Listed are 11 crystals of space group Cmmm with their Poisson's ratio, transverse speed of sound and longitudinal speed of sound, as calculated by SevenNet-l3i5 in SevenNet.

```
crystal,Poisson's ratio,transverse speed of sound (km/s),longitudinal speed of sound (km/s)
W2MoO9,0.24,4.3,7.3
YAl3N4,0.34,4.1,8.3
KLiTa2O6,0.21,3.9,6.4
Sr4TiRuO8,0.29,3.4,6.2
YTaO4,0.32,3.3,6.3
LuGaB4,0.30,3.3,6.1
Al2CuIr,0.33,2.6,5.1
Na7InO4,0.31,2.1,4.0
LaNi2Pt3,0.33,2.1,4.1
MgZnSe2,0.38,1.7,4.0
Hg4TeSe3,0.38,1.2,2.8
```

If the table is divided, the 5 crystals that contain oxygen give a mean Poisson's ratio of 0.27, and the others give 0.34. The transverse speed of sound and the Poisson's ratio tend to move in opposite directions, a higher transverse speed of sound usually being accompanied by a lower Poisson's ratio. An exception is seen for YAl3N4 and Na7InO4: YAl3N4 has the higher transverse speed of sound of the two (4.1 km/s against 2.1 km/s), yet its Poisson's ratio is higher (0.34 against 0.31).